# Crystals of space group I-4: effective hole mass, effective electron mass and band gap

This table gives effective hole mass, effective electron mass and band gap for 10 crystals of space group I-4. They were computed in GPAW at the TASK level. All calculations use crystal structures relaxed previously with r2SCAN. Mean atomic masses come from the formulas, not from the calculations.

| crystal | hole mass (mₑ) | electron mass (mₑ) | band gap (eV) | mean atomic mass (u) |
|---|---|---|---|---|
| CdCuAgSnSe4 | 0.21 | 0.07 | 0.373 | 89.80 |
| ZnCdSn2As4 | 0.09 | 0.04 | 0.565 | 89.36 |
| GaAuSiSe4 | 1.43 | 0.21 | 2.072 | 87.24 |
| CaMgSi2P4 | 0.57 | 0.84 | 2.187 | 30.56 |
| Cd2SiGeN4 | 1.07 | 0.24 | 2.244 | 47.70 |
| GaCuSiSe4 | 0.58 | 0.35 | 2.370 | 68.18 |
| InAsS4 | 1.03 | 1.01 | 2.734 | 53.00 |
| GaAgSiSe4 | 1.61 | 0.28 | 2.876 | 74.51 |
| AlAgSiSe4 | 0.98 | 0.29 | 3.177 | 68.40 |
| Ca2SiGeN4 | 1.28 | 1.71 | 5.280 | 29.61 |

The largest effective electron mass in the table belongs to Ca2SiGeN4, at 1.71 mₑ, and the smallest to ZnCdSn2As4, at 0.04 mₑ. A larger effective electron mass is, as a rule, accompanied by a lower mean atomic mass. GaCuSiSe4 and Cd2SiGeN4 go against this tendency. The effective electron mass of GaCuSiSe4 is larger (0.35 mₑ against 0.24 mₑ), yet its mean atomic mass is higher: 68.18 u against 47.70 u. The mean effective electron mass is 0.12 mₑ for the 3 crystals that contain cadmium and 0.67 mₑ for the others.